**Computed Young's modulus, Drude plasma energy, mean nearest-neighbour distance and elastic constant C12 for crystals with the Heusler structure that contain tungsten**

Using PBEsol in the unnamed code, we calculated the Young's modulus, Drude plasma energy, mean nearest-neighbour distance and elastic constant C12 of 12 crystals with the Heusler structure that contain tungsten, and the results are collected in the table below.

| crystal | Young's modulus (GPa) | Drude plasma energy (eV) | mean nearest-neighbour distance (Å) | C12 (GPa) |
|---|---|---|---|---|
| Ta2IrW | 305 | 5.462 | 2.7577 | 212.3 |
| PtWGe2 | 206 | 5.057 | 2.6850 | 128.9 |
| IrWGe2 | 188 | 5.636 | 2.6575 | 155.1 |
| TaNb2W | 163 | 8.695 | 2.8034 | 170.8 |
| TaNbW2 | 235 | 8.206 | 2.7766 | 186.2 |
| AlRu2W | 162 | 4.062 | 2.6280 | 267.6 |
| Ti2TaW | 104 | 7.793 | 2.7567 | 160.8 |
| TiTaW2 | 190 | 8.274 | 2.7519 | 189.5 |
| TaWMo2 | 324 | 7.613 | 2.7422 | 170.5 |
| RuWGe2 | 132 | 6.190 | 2.6465 | 170.2 |
| TaW2Mo | 318 | 7.277 | 2.7488 | 190.8 |
| NbWMo2 | 314 | 7.703 | 2.7418 | 161.5 |

TaNb2W has the largest mean nearest-neighbour distance in the table, 2.8034 Å, and AlRu2W the smallest mean nearest-neighbour distance, 2.6280 Å. Where the Drude plasma energy is higher, the mean nearest-neighbour distance is usually larger as well. The trend is not without exceptions. The Drude plasma energy of NbWMo2 is higher than that of Ta2IrW, 7.703 eV compared with 5.462 eV, but the mean nearest-neighbour distance of NbWMo2 is smaller: 2.7418 Å against 2.7577 Å.